# Results for films that contain antimony, electron affinity and band gap

The table lists electron affinity and band gap for 11 films that contain antimony, all calculated with SCAN in VASP. Structures were relaxed beforehand with r2SCAN.

```
crystal          crystal structure    film  electron affinity (eV)  band gap (eV)
In3SbAs2(100)                I-4m2   4.4 Å                     3.8          1.195
AlIn2SbAs2(100)               Imm2   6.5 Å                     4.6          0.468
B3SbAs2(010)                  Imm2  15.7 Å                     4.7          0.155
InAlSb2(11-20)                P3m1   8.9 Å                     3.9          1.172
In3SbAsP(100)                 Imm2   8.9 Å                     4.0          0.793
Na3Sb(0001)               P6_3/mmc  19.1 Å                     1.9          0.941
Ga2InSb3(100)                I-4m2   8.9 Å                     4.1          0.528
Ga2SbAs(11-20)                P3m1  10.6 Å                     4.0          0.916
Al2GaSb3(11-20)               P3m1   8.7 Å                     4.1          0.873
AlSb(110)              zinc blende   6.6 Å                     4.9          0.219
Al2InSb3(11-20)               P3m1   8.9 Å                     4.0          0.966
```

Range of band gap: from 0.155 eV for B3SbAs2(010) up to 1.195 eV for In3SbAs2(100). There is a general tendency for a larger electron affinity to come with a smaller band gap. An exception is InAlSb2(11-20) against Na3Sb(0001). Its electron affinity is larger (3.9 eV against 1.9 eV), yet its band gap is larger (1.172 eV against 0.941 eV).